The table below gives the formation energy, Poisson's ratio and Debye temperature for 19 crystals of space group P4/mmm. All numbers come from PBEsol calculations run in VASP.

```
crystal    formation energy (eV/atom)  Poisson's ratio  elastic Debye temperature (K)
Nb2Cu                            0.66             0.40                            275
TlCu4S3                         -0.25             0.36                            212
ZnCdO2                          -1.12             0.35                            398
CoSiGe                          -0.38             0.34                            424
TiTaGe2                         -0.26             0.33                            318
FeNiPd2                         -0.05             0.31                            409
Al5CoNi4                        -0.67             0.31                            520
CsNaF2                          -2.47             0.30                            231
TaNbRu6                         -0.15             0.29                            464
Ta2Al5Rh                        -0.26             0.28                            417
Li2AgN                          -0.15             0.28                            367
CaCdO2                          -2.09             0.28                            475
Al3Ni2Ru                        -0.68             0.27                            554
Ba2ZrPbO6                       -2.59             0.26                            447
Nb2CN                           -0.94             0.26                            723
Ba2TiSnO6                       -2.76             0.24                            549
Mg2AsH                          -0.40             0.23                            466
Sc5InN6                         -1.70             0.21                            782
YScN2                           -1.90             0.20                            729
```

- Crystals with a higher Poisson's ratio tend to have a lower Debye temperature. This is a general trend and not a strict rule.
- The trend does not hold for Al5CoNi4 and Ta2Al5Rh. Al5CoNi4 has a Poisson's ratio of 0.31, while Ta2Al5Rh has 0.28. However, Al5CoNi4 has a Debye temperature of 520 K, which is higher than the 417 K of Ta2Al5Rh.
- The mean Poisson's ratio differs between two groups. It is 0.24 for the 4 crystals that contain nitrogen. It is 0.30 for the others.
- Among these crystals, the Poisson's ratio is highest for Nb2Cu, with 0.40. It is lowest for YScN2, with 0.20.